## Elastic constant C13, bulk modulus, mean nearest-neighbour distance and maximum zone-centre phonon frequency without LO shift across crystals of space group R3

Table below has 18 crystals of space group R3. Columns: elastic constant C13, bulk modulus, mean nearest-neighbour distance and maximum zone-centre phonon frequency without LO shift. All values calculated with PET-OMAD-S in UPET.

| crystal | C13 (GPa) | bulk modulus (GPa) | mean nearest-neighbour distance (Å) | max. phonon at Γ, no LO shift (cm⁻¹) |
|---|---|---|---|---|
| SrHfC3N6 | 17.98 | 36.0 | 1.4349 | 2060.42 |
| Si3Ge3N8 | 113.95 | 222.9 | 1.7662 | 894.01 |
| Li2NbVO6 | 63.92 | 106.8 | 1.8411 | 875.80 |
| Sc3Ga3WO12 | 119.59 | 143.7 | 1.9287 | 852.19 |
| Li2ZrMoO6 | 62.99 | 100.6 | 1.9335 | 850.00 |
| Li2MoSnO6 | 84.40 | 123.8 | 1.9316 | 822.62 |
| Y2Sc3GaN6 | 87.40 | 147.0 | 2.0861 | 642.66 |
| Zn2GePbO6 | 112.38 | 170.1 | 1.9580 | 634.46 |
| MgZnSn2O6 | 89.96 | 151.9 | 2.0361 | 605.45 |
| Zr6CN3 | 84.94 | 175.6 | 2.2530 | 596.18 |
| AlGa7As6N2 | 39.74 | 76.2 | 2.1432 | 576.83 |
| Co3NiSi4 | 146.34 | 222.2 | 2.3015 | 431.46 |
| Co3PdSi4 | 151.43 | 214.3 | 2.3247 | 411.59 |
| Mg2ZrTiS6 | 52.43 | 75.0 | 2.4507 | 351.39 |
| Mg2SiGeSe6 | 36.17 | 61.4 | 2.4660 | 342.41 |
| Nb3AlPtMo3 | 150.38 | 203.0 | 2.5539 | 313.00 |
| AlGa7Sb2As6 | 35.93 | 56.4 | 2.4736 | 310.92 |
| Mg2HfGeSe6 | 42.17 | 60.7 | 2.6019 | 241.38 |

Largest value of elastic constant C13 is for Co3PdSi4 (151.43 GPa). Smallest is for SrHfC3N6 (17.98 GPa). Bulk modulus and elastic constant C13 tend to rise together here. There are exceptions. One case that does not fit: Zr6CN3 against Sc3Ga3WO12. The bulk modulus of Zr6CN3 is higher (175.6 GPa against 143.7 GPa). Its elastic constant C13 is lower (84.94 GPa against 119.59 GPa). 4 crystals contain silicon. Their mean elastic constant C13 is 111.97 GPa. The others average 74.59 GPa. Whether each of these crystals can be made is open. These calculations don't answer it, and some crystals exist only on paper.